The table lists elastic constant C33, elastic constant C13, formation energy and elastic constant C11 for 11 crystals that contain selenium, calculated with LDA in CP2K.

<table>
<tr><th>crystal</th><th>structure</th><th>C33 (GPa)</th><th>C13 (GPa)</th><th>formation energy (eV/atom)</th><th>C11 (GPa)</th></tr>
<tr><td>ZnHgSe2</td><td>P6_3mc</td><td>110.92</td><td>44</td><td>−0.411</td><td>86</td></tr>
<tr><td>Cd2Hg2SeS3</td><td>P3m1</td><td>97.16</td><td>46</td><td>−0.441</td><td>85</td></tr>
<tr><td>SnPbSeS</td><td>R3m</td><td>90.70</td><td>47</td><td>−0.495</td><td>107</td></tr>
<tr><td>Cd5Se2S3</td><td>I-4m2</td><td>73.39</td><td>54</td><td>−0.609</td><td>91</td></tr>
<tr><td>Sb2Te2Se</td><td>R3m</td><td>61.12</td><td>32</td><td>−0.143</td><td>92</td></tr>
<tr><td>TiMoSeS3</td><td>P3m1</td><td>59.81</td><td>17</td><td>−1.137</td><td>173</td></tr>
<tr><td>TiSe2</td><td>CdI2 type</td><td>58.39</td><td>19</td><td>−1.183</td><td>128</td></tr>
<tr><td>InSbTe2Se</td><td>R3m</td><td>48.38</td><td>33</td><td>−0.252</td><td>84</td></tr>
<tr><td>GeSeS</td><td>P-3m1</td><td>33.12</td><td>19</td><td>−0.249</td><td>135</td></tr>
<tr><td>SnSeS</td><td>P-3m1</td><td>32.82</td><td>21</td><td>−0.400</td><td>126</td></tr>
<tr><td>Pb2SeS</td><td>P3m1</td><td>22.02</td><td>4</td><td>−0.398</td><td>58</td></tr>
</table>

At the top in elastic constant C33 stands ZnHgSe2 with 110.92 GPa, at the bottom Pb2SeS with 22.02 GPa. A higher elastic constant C13 mostly goes with a higher elastic constant C33. Compare Cd5Se2S3 with ZnHgSe2: the elastic constant C13 of Cd5Se2S3 is higher at 54 GPa (against 44 GPa), but its elastic constant C33 of 73.39 GPa is lower than the 110.92 GPa of ZnHgSe2.